What follows is a table of 9 point defects in crystals that contain aluminium. For each, the substitution energy and density of states near the Fermi level come from calculations with r2SCAN, carried out in VASP.

| crystal | crystal structure | defect | substitution energy (eV) | DOS within 0.4 eV of the Fermi level (states/eV per atom) |
|---|---|---|---|---|
| SrAlSi | P-6m2 | Sb-doped, cell of 24 atoms | 0.0 | 0.388 |
| TiAl2 | I4_1/amd | Ta-doped, cell of 24 atoms | 0.5 | 0.428 |
| TiNbAl6 | P4/mmm | Sn-doped, cell of 32 atoms | 1.2 | 0.278 |
| Al4CuIr | I422 | Cd-doped, cell of 24 atoms | 1.0 | 0.374 |
| SrAl4 | I4/mmm | Ba-doped, cell of 25 atoms | −0.1 | 0.253 |
| Al4PN3 | P3m1 | Se-doped, cell of 32 atoms | 0.6 | 0.090 |
| AlIr | CsCl type | Pt-doped, cell of 32 atoms | 0.6 | 0.387 |
| TiAl | P4/mmm | Ta-doped, cell of 32 atoms | 0.2 | 0.781 |
| Ti3NbAl2C2 | P3m1 | Hf-doped, cell of 32 atoms | 0.0 | 0.373 |

Knowing the density of states near the Fermi level of a crystal here tells us little about its substitution energy. The defects considered here are neutral, and their energies refer to atoms exchanged with the pure elements.